**Computed formation energy, mean nearest-neighbour distance and density for crystals of two elements**

We computed the formation energy, mean nearest-neighbour distance and density of 14 crystals of two elements at the MACE-MPA-0 level in MACE, and the table gathers the values. The mean atomic mass needs no calculation beyond the formula of each crystal.

```
crystal  structure  formation energy (eV/atom)  mean nearest-neighbour distance (Å)  density (g/cm³)  mean atomic mass (u)
Ni5Pt         P2/m                       -0.02                               2.5005           11.392                  81.4
Ru3Mo2       P-3m1                        0.15                               2.6922           11.181                  99.0
FeNi          P4mm                       -0.03                               2.4977            8.302                  57.3
CoSb2         Pa-3                       -0.07                               2.5699            8.280                 100.8
La4Pb3       I-43d                       -0.64                               3.3081            8.072                 168.2
AlPd         P2_13                       -0.92                               2.5953            7.574                  66.7
TiSb2       I4/mcm                       -0.40                               2.8977            7.498                  97.1
In2O3        P-3m1                       -1.58                               2.1801            7.097                  55.5
CrSi2       P6_422                       -0.32                               2.4454            5.033                  36.1
Al2Co       I4/mmm                       -0.42                               2.4972            4.961                  37.6
In2S3         R-3c                       -0.52                               2.5781            4.782                  65.2
TiSi2     fluorite                        0.16                               2.5278            3.473                  34.7
SiC3           R3m                        0.44                               1.6497            3.217                  16.0
YMg3         Fm-3m                       -0.08                               3.1701            2.739                  40.5
```

Broadly, where the density is higher, the mean atomic mass is higher too. Compare Ni5Pt and La4Pb3. Ni5Pt has the higher density, 11.392 g/cm³ against 8.072 g/cm³, yet the mean atomic mass of Ni5Pt, at 81.4 u, is lower than the 168.2 u of La4Pb3. What makes La4Pb3 less dense than Ni5Pt, even with its heavier atoms, is the space each atom takes up: 34.598 Å³, against 11.869 Å³. The density ranges from 2.739 g/cm³ for YMg3 to 11.392 g/cm³ for Ni5Pt. The mean density is 3.908 g/cm³ among the 3 entries that contain silicon and 7.443 g/cm³ among those that do not.